## Computed minimum direct gap, effective electron mass and volume per atom for crystals of space group P-1 that contain nitrogen

The following table contains the minimum direct gap, effective electron mass and volume per atom of 7 crystals of space group P-1 that contain nitrogen. These values were obtained by calculation with HSE06+D3, run in VASP.

| crystal | minimum direct gap (eV) | electron mass (mₑ) | volume per atom (Å³) |
|---|---|---|---|
| HgH4C3NCl2 | 4.3 | 1.867 | 14.4 |
| H5C5N3O | 3.9 | 2.011 | 9.5 |
| SnH22C16Br6N2F2 | 3.4 | 2.334 | 12.6 |
| H4C8N | 2.3 | 2.154 | 10.5 |
| HC4NCl | 2.4 | 5.887 | 13.2 |
| SiH22C16Br6N2F2 | 3.6 | 2.023 | 12.1 |
| H5C5SN3 | 3.1 | 2.032 | 10.9 |

No crystal in the table exceeded HgH4C3NCl2 in minimum direct gap (4.3 eV), and none fell below H4C8N (2.3 eV). The table showed a tendency for the minimum direct gap to be smaller in crystals where the effective electron mass was larger. One exception was SnH22C16Br6N2F2, whose effective electron mass of 2.334 mₑ was larger than the 2.154 mₑ of H4C8N, while its minimum direct gap, 3.4 eV, was larger than that of H4C8N, 2.3 eV.